**Comparison of point defects in crystals that contain sulfur by distance to the site's neighbours, change in volume per atom and substitution energy**

The table lists distance to the site's neighbours, change in volume per atom and substitution energy for 11 point defects in crystals that contain sulfur, calculated with PET-OMat-S in UPET.

\begin{tabular}{lrrrrr}
\hline
crystal & crystal structure & defect & mean distance to neighbours (Å) & change in volume (\%) & substitution energy (eV) \\
\hline
YS & rock salt & Cl-doped, cell of 32 atoms & 2.9120 & 0.422 & 1.394 \\
ScIn3S6 & R3 & Se-doped, cell of 30 atoms & 2.7432 & 0.864 & 0.224 \\
In2S3 & R-3c & Se-doped, cell of 40 atoms & 2.7429 & 0.678 & 0.173 \\
TaCu3S4 & P-43m & Sb-doped, cell of 32 atoms & 2.6517 & 1.092 & 2.243 \\
MgCdS2 & R3m & As-doped, cell of 28 atoms & 2.5791 & 1.578 & 2.816 \\
TiS & WC type & Hf-doped, cell of 36 atoms & 2.5284 & 0.913 & 0.089 \\
Cd3Se2S & Cm & P-doped, cell of 36 atoms & 2.5046 & 0.126 & 1.651 \\
Mg2Zn2BeS5 & R3m & Cl-doped, cell of 40 atoms & 2.5030 & 0.186 & 0.725 \\
PtSnS & P2\_13 & N-doped, cell of 24 atoms & 2.3490 & -2.601 & 3.122 \\
CoNi2S4 & I4\_1/amd & Fe-doped, cell of 28 atoms & 2.1056 & -0.080 & 0.028 \\
SiGeS4 & I-4 & B-doped, cell of 30 atoms & 1.9294 & -2.196 & 1.500 \\
\hline
\end{tabular}

As a rule, where the change in volume per atom is larger, the distance to the site's neighbours is larger too. Not every pair follows the rule. The change in volume per atom of As-doped MgCdS2 is larger than that of Cl-doped YS, 1.578 % against 0.422 %, yet its distance to the site's neighbours, 2.5791 Å, is smaller than that of Cl-doped YS, 2.9120 Å.

A further exception involves Sb-doped TaCu3S4 and Se-doped ScIn3S6. Of the two, Sb-doped TaCu3S4 has the larger change in volume per atom (1.092 % versus 0.864 %) and yet the smaller distance to the site's neighbours (2.6517 Å versus 2.7432 Å). The largest change in volume per atom belongs to As-doped MgCdS2 (1.578 %), the smallest to N-doped PtSnS (−2.601 %).

The defect energies use the pure elements as the source and sink of atoms. The defects themselves are neutral.